Below are 8 crystals that contain hafnium. The longitudinal speed of sound and maximum zone-centre phonon frequency without LO shift in the table come from PET-OMat-S calculations run in UPET 0.3.1.

```
crystal                longitudinal speed of sound (km/s)  max. phonon at Γ, no LO shift (cm⁻¹)
HfCoBi (half-Heusler)                                4.11                                207.40
Hf2NiPtSi4 (Pm)                                      4.72                                375.28
HfNbSiGe (P2_1/m)                                    5.19                                432.37
HfTi2MoSi4 (Pm)                                      6.51                                442.04
HfTiN2 (P4/mmm)                                      6.77                                533.16
HfTiN (Pmn2_1)                                       5.95                                564.36
Zr5Hf2CN6 (Cm)                                       6.89                                588.78
HfMoCN (P3m1)                                        6.87                                727.78
```

HfMoCN has the highest maximum zone-centre phonon frequency without LO shift in the table at 727.78 cm⁻¹, and HfCoBi the lowest maximum zone-centre phonon frequency without LO shift at 207.40 cm⁻¹. There is a tendency for the longitudinal speed of sound to be higher where the maximum zone-centre phonon frequency without LO shift is higher. HfTiN has a higher maximum zone-centre phonon frequency without LO shift than HfTi2MoSi4 (564.36 cm⁻¹ vs. 442.04 cm⁻¹), yet the longitudinal speed of sound of HfTiN is lower: 5.95 km/s vs. 6.51 km/s. The mean maximum zone-centre phonon frequency without LO shift is 603.52 cm⁻¹ among the 4 crystals that contain nitrogen and 364.27 cm⁻¹ among the others.